## Computed values: distance to the site's neighbours and change in volume per atom of point defects in crystals that contain selenium

The unnamed code was used with r2SCAN to calculate the distance to the site's neighbours and change in volume per atom of 10 point defects in crystals that contain selenium. The table gives the results.

| crystal | crystal structure | defect | mean distance to neighbours (Å) | change in volume (%) |
|---|---|---|---|---|
| BeSe | zinc blende | 3.7% I | 2.520 | 1.143 |
| Cu3AsSe4 | I-42m | 16.7% Cd | 2.656 | 5.456 |
| MgZn6Te2Se5 | R3m | Au-doped, cell of 42 atoms | 2.678 | 0.161 |
| GaCuHg2Se4 | I-4 | Sn-doped, cell of 40 atoms | 2.644 | 1.921 |
| Ga2HgSe4 | I-4 | 12.5% Bi | 2.762 | 3.753 |
| Cd2Hg2Te3Se | R3m | In-doped, cell of 32 atoms | 2.840 | 0.849 |
| PbSe | rock salt | 12.5% Na | 3.034 | -2.964 |
| Cu3PSe4 | I-42m | Si-doped, cell of 32 atoms | 2.302 | 0.089 |
| Ga2CuAgTe2Se2 | C2 | I-doped, cell of 40 atoms | 2.849 | 1.296 |
| InCuSe2 | P-4m2 | Zn-doped, cell of 32 atoms | 2.468 | -1.783 |

The distance to the site's neighbours is largest for PbSe with 12.5% Na and smallest for Si-doped Cu3PSe4. The values are 3.034 Å and 2.302 Å. No clear trend links the distance to the site's neighbours to the change in volume per atom in these crystals. The crystals that contain copper number 5. They have a mean distance to the site's neighbours of 2.584 Å. For the rest it is 2.767 Å.